For 15 crystals of space group P-3m1, minimum direct gap and mean nearest-neighbour distance were calculated with PBEsol+D3(BJ), using GPAW. The results are tabulated below.

```
crystal   minimum direct gap (eV)  mean nearest-neighbour distance (Å)
BaCa2Sb2                    1.382                               3.1677
BSe                         2.788                               1.8742
Mg3As2                      1.109                               2.6324
La2O3                       3.865                               2.4068
BaMg2Sb2                    1.530                               2.9613
CaMg2As2                    1.787                               2.6870
CaZn2P2                     1.109                               2.4762
CaH2O2                      4.358                               1.2497
CaMg2Bi2                    0.772                               2.9423
Ga2SeS                      1.220                               2.3924
Mg3P2                       1.952                               2.5504
CaMg2Sb2                    1.439                               2.8756
MgH2O2                      4.590                               1.1983
BS                          2.932                               1.8120
Li6NCl3                     2.175                               2.2287
```

As a rule, the mean nearest-neighbour distance is smaller in crystals whose minimum direct gap is larger. BaMg2Sb2 and CaZn2P2 break the pattern. Minimum direct gap: 1.530 eV for BaMg2Sb2, 1.109 eV for CaZn2P2. Mean nearest-neighbour distance: 2.9613 Å for BaMg2Sb2, 2.4762 Å for CaZn2P2, so the mean nearest-neighbour distance of BaMg2Sb2 is larger. Of all entries, BaCa2Sb2 shows the largest mean nearest-neighbour distance (3.1677 Å) and MgH2O2 the smallest (1.1983 Å). Replacing one element by the next heavier one in its group raises mean nearest-neighbour distance each time: CaMg2As2 2.6870 Å, CaMg2Sb2 2.8756 Å, CaMg2Bi2 2.9423 Å.